Table of distance to the site's neighbours, density of states near the Fermi level and change in volume per atom for point defects in crystals that contain molybdenum

The table lists distance to the site's neighbours, density of states near the Fermi level and change in volume per atom for 6 point defects in crystals that contain molybdenum, calculated with HSEsol in the unnamed plane-wave code.

| crystal | crystal structure | defect | mean distance to neighbours (Å) | DOS within 0.4 eV of the Fermi level (states/eV per atom) | change in volume (%) |
|---|---|---|---|---|---|
| Ir3Mo | P6_3/mmc | 16.7% Nb | 2.7206 | 0.433 | 0.5 |
| V5Mo | P-3m1 | Hf-doped, cell of 36 atoms | 2.7115 | 0.892 | 2.1 |
| MoN | WC type | Bi-doped, cell of 36 atoms | 2.3828 | 0.400 | 3.8 |
| Nb2AlMo2C3 | P6_3/mmc | 25% W | 2.0669 | 0.353 | 0.1 |
| Al2WMo5 | P-4m2 | Ti-doped, cell of 32 atoms | 2.8461 | 0.314 | 0.0 |
| Ga2Mo2C | P6_3/mmc | 6.25% V | 1.9984 | 0.324 | -0.8 |

A higher density of states near the Fermi level generally goes with a larger change in volume per atom here, though not in every case. Not every pair fits. Although the density of states near the Fermi level of Ir3Mo with 16.7% Nb is higher than that of Bi-doped MoN (0.433 states/eV per atom, 0.400 states/eV per atom), its change in volume per atom, 0.5 %, is smaller than the 3.8 % of Bi-doped MoN. Of all entries, Bi-doped MoN reaches the largest change in volume per atom, 3.8 %, while Ga2Mo2C with 6.25% V has the smallest change in volume per atom, -0.8 %.